## Mean nearest-neighbour distance and net spin moment per atom of crystals of space group P3m1

Calculations with PBEsol in GPAW gave the mean nearest-neighbour distance and net spin moment per atom of the 8 crystals of space group P3m1 listed here.

```
crystal       mean nearest-neighbour distance (Å)  net moment per atom (μB)
MnZnS2                                     2.3396                       1.2
CoCu                                       2.4375                       0.8
MgCoO2                                     1.9558                       0.8
Fe6Si3Ge2Sn                                2.3888                       0.5
FeMoBiP                                    2.4226                       0.3
AlCoAu                                     2.5106                       0.3
Co2Ag5Pd2Sn3                               2.6236                       0.2
V3Pd3Pt2Ge2                                2.4842                       0.2
```

Mean nearest-neighbour distance and net spin moment per atom tended to move in opposite directions: where the mean nearest-neighbour distance was larger, the net spin moment per atom was mostly smaller. CoCu was an exception when compared with Fe6Si3Ge2Sn. Its mean nearest-neighbour distance was larger, 2.4375 Å against 2.3888 Å, and yet its net spin moment per atom was larger, 0.8 μB against 0.5 μB. A similar mean nearest-neighbour distance did not mean a similar net spin moment per atom: CoCu and FeMoBiP had 2.4375 Å and 2.4226 Å, yet 0.8 μB and 0.3 μB.

It was not shown by calculations of this kind that all of these crystals can be made, and some exist only on paper.